Calculated values of bulk modulus, shear modulus and band gap for 7 crystals of three elements are given below. All runs used PBEsol in GPAW.

<table>
<tr><th>crystal</th><th>structure</th><th>bulk modulus (GPa)</th><th>shear modulus (GPa)</th><th>band gap (eV)</th></tr>
<tr><td>Ta2Al3Ni</td><td>P6_3/mmc</td><td>180.2</td><td>124.72</td><td>0.0</td></tr>
<tr><td>B2SbAs</td><td>P3m1</td><td>120.2</td><td>104.21</td><td>0.5</td></tr>
<tr><td>Ta2PtW</td><td>P4/mmm</td><td>263.0</td><td>86.12</td><td>0.0</td></tr>
<tr><td>NaLi2Sb</td><td>P6_3mc</td><td>26.2</td><td>17.81</td><td>0.8</td></tr>
<tr><td>GaAgTe2</td><td>P-4m2</td><td>50.0</td><td>16.41</td><td>0.0</td></tr>
<tr><td>RbLiSe</td><td>P4/nmm</td><td>23.9</td><td>14.34</td><td>2.4</td></tr>
<tr><td>LiAuI2</td><td>R3m</td><td>24.6</td><td>5.75</td><td>0.6</td></tr>
</table>

A larger band gap tended to go with a lower bulk modulus in this table. One case ran the other way: B2SbAs, with the larger band gap (0.5 eV against 0.0 eV for GaAgTe2), had a bulk modulus of 120.2 GPa, higher than the 50.0 GPa of GaAgTe2. The mean band gap was 1.3 eV among the 3 crystals that contain lithium and 0.1 eV among the rest.